Using VASP 6.6.1 with optB88-vdW, we calculated the maximum atomic spin moment and density of states near the Fermi level of 18 crystals of three elements, and the results are collected in the table. All crystal structures had been relaxed with PBE before these calculations. Unlike the other columns, the mean atomic mass comes directly from the formula, not from calculation.

```
crystal                    max. spin moment of an atom (μB)  mean atomic mass (u)  DOS within 0.2 eV of the Fermi level (states/eV per atom)
MnAl4Au (I422)                                          2.0                 59.97                                                      0.429
Co2SiGe (P2_1/m)                                        0.3                 54.65                                                      0.611
Co3Ni4Ag (P2/m)                                         1.7                 64.93                                                      1.335
NiCuIr (Fmm2)                                           0.4                104.82                                                      1.351
ZrRu2N3 (I4/mmm)                                        0.5                 55.90                                                      0.595
CoNiCu (Fmm2)                                           1.7                 60.39                                                      1.287
Co3Ni4Cu (P2/m)                                         1.6                 59.39                                                      1.284
MnAl4Ag (I4/mmm)                                        1.3                 45.12                                                      0.424
CrPbO3 (cubic perovskite)                               2.0                 61.44                                                      0.604
VSnH3 (Cmcm)                                            1.4                 34.54                                                      0.381
CoIrRu (Imm2)                                           0.7                117.41                                                      1.167
Fe3NiB4 (Pm)                                            1.0                 33.68                                                      0.594
Co3AgW2 (R-3m)                                          0.9                108.72                                                      1.598
ZnCo4Pb (P-6m2)                                         1.5                 84.72                                                      1.698
VNiSi (half-Heusler)                                    0.8                 45.91                                                      1.354
MnAl4Cu (I422)                                          1.1                 37.74                                                      0.396
Na2CuO2 (Immm)                                          0.5                 28.30                                                      0.173
HfVH3 (Cmcm)                                            0.5                 46.49                                                      0.546
```

In this set, knowing the maximum atomic spin moment of a crystal says little about its mean atomic mass.